## Table of shear modulus, elastic constant C11, elastic constant C33 and elastic constant C44 for crystals that contain zinc

The values in the table are computed ones: the shear modulus, elastic constant C11, elastic constant C33 and elastic constant C44 of 11 crystals that contain zinc, from PBEsol runs in GPAW.

<table>
<tr><th>crystal</th><th>shear modulus (GPa)</th><th>C11 (GPa)</th><th>C33 (GPa)</th><th>C44 (GPa)</th></tr>
<tr><td>KZnBi (P4/nmm)</td><td>11.0</td><td>42.5</td><td>29.4</td><td>8.2</td></tr>
<tr><td>ZnHgTeSe (R3m)</td><td>16.9</td><td>70.7</td><td>89.2</td><td>16.1</td></tr>
<tr><td>ZnHgTeSe (P3m1)</td><td>18.2</td><td>75.0</td><td>95.8</td><td>15.2</td></tr>
<tr><td>ZnCd2Se3 (P3m1)</td><td>18.4</td><td>82.9</td><td>96.8</td><td>15.9</td></tr>
<tr><td>ZnHgSe2 (P6_3mc)</td><td>18.9</td><td>78.8</td><td>101.5</td><td>17.4</td></tr>
<tr><td>ZnHgS2 (P-4m2)</td><td>22.9</td><td>105.2</td><td>90.1</td><td>32.5</td></tr>
<tr><td>SrZnCdAs2 (P3m1)</td><td>25.3</td><td>107.3</td><td>92.2</td><td>16.5</td></tr>
<tr><td>Zn2InCuS4 (I-42m)</td><td>30.5</td><td>101.9</td><td>102.7</td><td>43.9</td></tr>
<tr><td>Zn2SeS (P-4m2)</td><td>31.5</td><td>122.7</td><td>97.6</td><td>43.2</td></tr>
<tr><td>LiZn2 (P6/mmm)</td><td>32.8</td><td>134.9</td><td>112.6</td><td>17.4</td></tr>
<tr><td>ZnBeS2 (P6_3mc)</td><td>44.4</td><td>142.7</td><td>188.3</td><td>38.3</td></tr>
</table>

ZnBeS2 has the highest elastic constant C33 in the table, at 188.3 GPa, and KZnBi has the lowest elastic constant C33, at 29.4 GPa. If you compare two crystals from the table, the one with the higher shear modulus usually also has the higher elastic constant C33. Compare ZnHgS2 with ZnHgTeSe (P3m1). Although ZnHgS2 has a higher shear modulus (22.9 GPa versus 18.2 GPa), its elastic constant C33 is lower (90.1 GPa versus 95.8 GPa). Of the crystals in the table, 4 contain sulfur. Their mean elastic constant C33 is 119.7 GPa, while the others have a mean of 88.2 GPa.